Ionisation energy, electron affinity and layer spacing across sheets that contain selenium

The numbers below are calculated, not measured: ionisation energy, electron affinity and layer spacing for 10 sheets that contain selenium, obtained with r2SCAN+rVV10 in VASP 6.6.1.

| crystal | form | ionisation energy (eV) | electron affinity (eV) | layer spacing (Å) |
|---|---|---|---|---|
| Mo2SeS3 | 2 layers | 5.89 | 4.519 | 6.45 |
| PtSe2 | parallel, Se over Pt | 5.56 | 4.583 | 5.80 |
| MoSe2 | 5 layers | 5.22 | 4.169 | 6.55 |
| PtSnSe2S2 | 2 layers | 6.17 | 4.851 | 5.74 |
| InSe | parallel, Se over Se | 6.05 | 4.377 | 9.24 |
| SnSe | 2 layers | 4.64 | 3.490 | 5.77 |
| AgBiP2Se6 | 2 layers | 5.74 | 3.965 | 6.76 |
| Ge2Sb2Se5 | 2 layers | 5.04 | 4.610 | 16.19 |
| GeSe | 2 layers | 5.00 | 3.546 | 5.49 |
| SnSe2 | 4 layers | 6.30 | 5.324 | 6.24 |

If you sort by layer spacing, Ge2Sb2Se5 comes out on top with 16.19 Å and GeSe at the bottom with 5.49 Å. Sorting by layer spacing doesn't put the electron affinity values in any recognisable order for this table. Compare PtSnSe2S2 and SnSe. Their layer spacing is almost equal, 5.74 Å and 5.77 Å, while the electron affinity is 4.851 eV for PtSnSe2S2 and 3.490 eV for SnSe.